This table covers 17 point defects in crystals that contain selenium. Their outward shift of the neighbours, maximum shift of a host atom and defect formation energy were obtained from calculations with r2SCAN+D3(BJ) in VASP.

```json
[
  {"crystal": "ZrHfSe2S2", "crystal structure": "P-3m1", "defect": "S vacancy, cell of 23 atoms", "mean outward shift of neighbours (Å)": 0.1, "max. shift of a host atom (Å)": 0.082, "defect formation energy (eV)": 4.3},
  {"crystal": "Mo4SeS7", "crystal structure": "P3m1", "defect": "Mo vacancy (site 4 of 4), cell of 35 atoms", "mean outward shift of neighbours (Å)": 0.1, "max. shift of a host atom (Å)": 0.102, "defect formation energy (eV)": 7.1},
  {"crystal": "NbSe2", "crystal structure": "P-6m2", "defect": "Se vacancy (site 3 of 4), cell of 35 atoms", "mean outward shift of neighbours (Å)": 0.3, "max. shift of a host atom (Å)": 0.674, "defect formation energy (eV)": 2.5},
  {"crystal": "W2Se3S", "crystal structure": "C2/m", "defect": "S vacancy, cell of 23 atoms", "mean outward shift of neighbours (Å)": -0.1, "max. shift of a host atom (Å)": 0.105, "defect formation energy (eV)": 3.8},
  {"crystal": "W2SeS3", "crystal structure": "R3m", "defect": "W vacancy (next to 3 S and 3 Se), cell of 23 atoms", "mean outward shift of neighbours (Å)": 0.0, "max. shift of a host atom (Å)": 0.136, "defect formation energy (eV)": 5.6},
  {"crystal": "W3MoSe5S3", "crystal structure": "P3m1", "defect": "S vacancy (site 2 of 3), cell of 35 atoms", "mean outward shift of neighbours (Å)": 0.0, "max. shift of a host atom (Å)": 0.055, "defect formation energy (eV)": 3.8},
  {"crystal": "Sb2Se3", "crystal structure": "Pnma", "defect": "Sb vacancy (6-fold site), cell of 39 atoms", "mean outward shift of neighbours (Å)": 0.0, "max. shift of a host atom (Å)": 0.393, "defect formation energy (eV)": 3.0},
  {"crystal": "NbW3SeS7", "crystal structure": "P3m1", "defect": "S-on-W antisite (site 2 of 3), cell of 36 atoms", "mean outward shift of neighbours (Å)": 0.1, "max. shift of a host atom (Å)": 0.108, "defect formation energy (eV)": 5.7},
  {"crystal": "HfSnSeS3", "crystal structure": "P3m1", "defect": "S-on-Sn antisite, cell of 24 atoms", "mean outward shift of neighbours (Å)": 0.0, "max. shift of a host atom (Å)": 0.397, "defect formation energy (eV)": 3.2},
  {"crystal": "MoSe2", "crystal structure": "P6_3/mmc", "defect": "Se-on-Mo antisite, cell of 24 atoms", "mean outward shift of neighbours (Å)": 0.1, "max. shift of a host atom (Å)": 0.162, "defect formation energy (eV)": 6.6},
  {"crystal": "InSe", "crystal structure": "P6_3/mmc", "defect": "In-on-Se antisite, cell of 32 atoms", "mean outward shift of neighbours (Å)": -0.1, "max. shift of a host atom (Å)": 0.074, "defect formation energy (eV)": 1.8},
  {"crystal": "MoSeS", "crystal structure": "P-3m1", "defect": "Se-on-Mo antisite, cell of 24 atoms", "mean outward shift of neighbours (Å)": 0.1, "max. shift of a host atom (Å)": 0.194, "defect formation energy (eV)": 6.0},
  {"crystal": "Zr2Pt3Se7S3", "crystal structure": "P3m1", "defect": "Zr vacancy (next to 6 Se), cell of 44 atoms", "mean outward shift of neighbours (Å)": 0.0, "max. shift of a host atom (Å)": 0.217, "defect formation energy (eV)": 8.1},
  {"crystal": "WTeSe", "crystal structure": "P6_3mc", "defect": "Te-on-Se antisite, cell of 24 atoms", "mean outward shift of neighbours (Å)": 0.1, "max. shift of a host atom (Å)": 0.054, "defect formation energy (eV)": 0.8},
  {"crystal": "ScSb3Te4Se2", "crystal structure": "Pm", "defect": "Sb vacancy (site 2 of 3), cell of 29 atoms", "mean outward shift of neighbours (Å)": 0.1, "max. shift of a host atom (Å)": 0.624, "defect formation energy (eV)": 1.7},
  {"crystal": "ZrSeS", "crystal structure": "C2/m", "defect": "S-on-Se antisite, cell of 36 atoms", "mean outward shift of neighbours (Å)": 0.0, "max. shift of a host atom (Å)": 0.033, "defect formation energy (eV)": -0.4},
  {"crystal": "TaSnSe4", "crystal structure": "P2/m", "defect": "Se vacancy (next to 2 Sn and 1 Ta), cell of 23 atoms", "mean outward shift of neighbours (Å)": 0.1, "max. shift of a host atom (Å)": 0.508, "defect formation energy (eV)": 1.1}
]
```

Knowing the maximum shift of a host atom of one of these crystals gives little indication of its defect formation energy. Among the crystals listed, the Zr vacancy in Zr2Pt3Se7S3 has the highest defect formation energy, at 8.1 eV, and the S-on-Se antisite in ZrSeS the lowest defect formation energy, at -0.4 eV. A mean defect formation energy of 5.9 eV applies to the 4 crystals that contain molybdenum, while the rest average 3.2 eV. Each defect is neutral, and its energy is calculated for atoms exchanged with the pure elements.